Here we report the mean nearest-neighbour distance, effective electron mass and lattice parameter c for 7 crystals of space group I-4 that contain tellurium, all calculated with PBE using CP2K.

```
crystal,mean nearest-neighbour distance (Å),electron mass (mₑ),c (Å)
CsLiTeO4,2.0812,0.9,8.1890
Li2AlInTe4,2.7019,0.2,12.4126
ZnHgSiTe4,2.6282,0.1,11.4787
ZnGa2Te4,2.6847,0.1,12.0493
GaInHgTe4,2.7383,0.1,12.2144
ZnGaInTe4,2.7154,0.1,12.4902
ZnIn2Te4,2.7515,0.1,12.6270
```

At 12.6270 Å, the lattice parameter c of ZnIn2Te4 is the largest in the table. CsLiTeO4 sits at the other end with 8.1890 Å. In most cases, a crystal whose lattice parameter c is larger also has a larger mean nearest-neighbour distance. Li2AlInTe4 breaks the pattern relative to GaInHgTe4. Its lattice parameter c is larger (12.4126 Å against 12.2144 Å), while its mean nearest-neighbour distance is smaller (2.7019 Å against 2.7383 Å). For the 4 crystals that contain indium, the lattice parameter c averages 12.4360 Å, compared with 10.5723 Å for the rest.